Crystals of space group P-3m1 that contain carbon, longitudinal speed of sound, minimum optical phonon frequency, formation energy and density

The numbers in this table are calculated, not measured: longitudinal speed of sound, minimum optical phonon frequency, formation energy and density for 12 crystals of space group P-3m1 that contain carbon, from SevenNet-0 runs in SevenNet.

```
crystal   longitudinal speed of sound (km/s)  min. optical phonon at Γ (cm⁻¹)  formation energy (eV/atom)  density (g/cm³)
Hf2TiCN2                                6.63                           100.85                      -1.540             10.9
Mo4BP2C                                 6.91                            74.65                      -0.525              7.6
Hf2CN4                                  4.97                            91.83                      -1.201              8.2
Ti6C5N                                  9.83                           100.24                      -1.084              5.0
Sc3C2Cl                                 7.44                           113.49                      -1.121              3.7
Zr6C5N                                  7.98                            81.97                      -1.023              6.6
Hf2TiC3                                 6.52                           104.34                      -0.934             10.3
Hf6C5N                                  5.88                            59.90                      -1.157             12.8
Hf2VCN2                                 5.78                            91.74                      -1.242             11.2
TaMoC2                                  6.39                            72.58                      -0.169             11.1
Hf2NbCN2                                6.12                            88.47                      -1.284             11.5
Nb2VCN2                                 7.43                            84.49                      -0.797              7.3
```

- The longitudinal speed of sound runs from 4.97 km/s for Hf2CN4 up to 9.83 km/s for Ti6C5N.
- There is a general tendency for a higher density to come with a lower longitudinal speed of sound.
- Not every pair follows it. For TaMoC2 the density is 11.1 g/cm³ and for Hf2CN4 it is 8.2 g/cm³, but the longitudinal speed of sound of TaMoC2 (6.39 km/s) is higher than that of Hf2CN4 (4.97 km/s).